Here 8 films that contain mercury are compared by their surface energy, band gap, density of states near the Fermi level and work function, each value calculated with PBE as implemented in VASP 6.6.1.

```
crystal            crystal structure    film  surface energy (J/m²)  band gap (eV)  DOS within 0.2 eV of the Fermi level (states/eV per atom)  work function (eV)
GaHg2PtPb2(11-20)               R-3m   4.7 Å                   0.34            0.0                                                       0.55               3.812
Ni2HgSi(110)                  P4/mmm   4.0 Å                   1.02            0.0                                                       0.62               4.676
NaHg2(11-20)                  P6/mmm  10.3 Å                   0.30            0.0                                                       0.39               3.618
HgPd2Pt(010)                    C2/m   5.8 Å                   1.23            0.0                                                       1.28               4.836
LaHg(110)                  CsCl type  16.6 Å                   0.66            0.0                                                       1.33               3.022
MgHgS2(110)                   P4/mmm  13.6 Å                   0.22            0.0                                                       0.21               4.861
Sr3Hg2(100)                   P4/mbm   4.6 Å                   0.48            0.0                                                       0.76               2.719
HgPtPb4(100)                    I422  11.3 Å                   0.31            0.0                                                       0.55               3.834
```

As a rule, though not without exceptions, a higher density of states near the Fermi level goes together with a higher surface energy in this table. LaHg(110) runs against this trend. Its density of states near the Fermi level is higher than that of Ni2HgSi(110) (1.33 states/eV per atom against 0.62 states/eV per atom), yet its surface energy is lower (0.66 J/m² against 1.02 J/m²).